In this section we turn to 9 crystals that contain indium, whose volume per atom and density were calculated with PBE using VASP 6.6.1 and are set out in the table below. Unlike the other columns, the mean atomic mass requires no calculation of this kind, since it is fixed by the formula alone.

```
crystal             mean atomic mass (u)  volume per atom (Å³)  density (g/cm³)
In2GeO6 (Fm-3m)                     44.3                 11.19             6.57
YIn3N4 (P3m1)                       61.2                 16.64             6.10
In3AgO4 (P-43m)                     64.5                 19.88             5.39
In2SiS (P3m1)                       72.4                 29.40             4.09
In2O (cubic Laves)                  81.9                 23.75             5.72
InAs (CsCl type)                    94.9                 22.95             6.86
InSe (P2_13)                        96.9                 25.94             6.20
In3As (P6_3/mmc)                   104.8                 25.91             6.72
In2BiP (P-4m2)                     117.4                 32.76             5.95
```

The volumes per atom range from 11.19 Å³ for In2GeO6 up to 32.76 Å³ for In2BiP. A tendency can be seen between the two properties, in that a larger volume per atom usually comes with a higher mean atomic mass. Compare In2SiS and InAs. Although the volume per atom of In2SiS is larger (29.40 Å³ against 22.95 Å³), its mean atomic mass (72.4 u) is lower than the 94.9 u of InAs. Among the 3 crystals that contain oxygen, the volume per atom is 18.27 Å³ on average, while the remaining crystals give a mean of 25.60 Å³.